Calculated values of the bulk modulus, density and volume per atom for 9 crystals that contain tantalum are collected in the table. The calculations used PBEsol in the unnamed code.

\begin{tabular}{lrrrr}
\hline
crystal & structure & bulk modulus (GPa) & density (g/cm³) & volume per atom (Å³) \\
\hline
Ta2N & P-3m1 & 288 & 16.14 & 12.9 \\
Ta2H & C222 & 214 & 15.85 & 12.7 \\
TaRu & P4/mmm & 275 & 15.12 & 15.5 \\
TaN & P6/mmm & 300 & 14.26 & 11.3 \\
Ta2Si & I4/mcm & 228 & 13.64 & 15.8 \\
TaP & I4\_1md & 218 & 11.40 & 15.4 \\
TaP & P-6m2 & 210 & 11.37 & 15.5 \\
TaCuN2 & R-3m & 217 & 9.27 & 12.2 \\
TaO2F & P4\_2/mmc & 193 & 6.43 & 15.0 \\
\hline
\end{tabular}

Ta2Si has the largest volume per atom in the table, 15.8 Å³, and TaN the smallest, 11.3 Å³. In this table, no clear link between the volume per atom and the bulk modulus can be seen. Take TaRu (volume per atom 15.5 Å³, bulk modulus 275 GPa) and TaP (I4_1md) (volume per atom 15.4 Å³, bulk modulus 218 GPa): nearly the same volume per atom, but clearly different bulk modulus. Averaged over the 3 crystals that contain nitrogen, the volume per atom is 12.1 Å³, compared with 15.0 Å³ for the rest.